Elastic constant C12, elastic constant C11, mean nearest-neighbour distance and shear modulus of crystals of space group R-3m

For 8 crystals of space group R-3m, elastic constant C12, elastic constant C11, mean nearest-neighbour distance and shear modulus were calculated with PBE in the unnamed plane-wave code, and the table gives the results.

| crystal | C12 (GPa) | C11 (GPa) | mean nearest-neighbour distance (Å) | shear modulus (GPa) |
|---|---|---|---|---|
| Zr3Ta2C5 | 129.6 | 506.4 | 2.28 | 191.02 |
| Y2ScGaN4 | 124.2 | 309.3 | 2.30 | 71.16 |
| Sc3GaN4 | 119.6 | 395.1 | 2.22 | 113.46 |
| MgZn3O4 | 112.3 | 272.3 | 2.15 | 67.63 |
| LaY4N5 | 79.2 | 286.6 | 2.48 | 105.15 |
| MgAl2As2 | 33.5 | 113.3 | 2.58 | 34.22 |
| Bi | 24.2 | 66.1 | 3.11 | 11.52 |
| Cs2BrCl | 6.7 | 18.1 | 3.59 | 5.55 |

At the ends of the elastic constant C11 range stand Cs2BrCl, with 18.1 GPa, and Zr3Ta2C5, with 506.4 GPa. Crystals with a higher shear modulus mostly have a higher elastic constant C11 as well. The tendency fails for LaY4N5 and Y2ScGaN4: shear modulus 105.15 GPa against 71.16 GPa, elastic constant C11 286.6 GPa against 309.3 GPa. The crystal with the higher shear modulus, LaY4N5, has the lower elastic constant C11.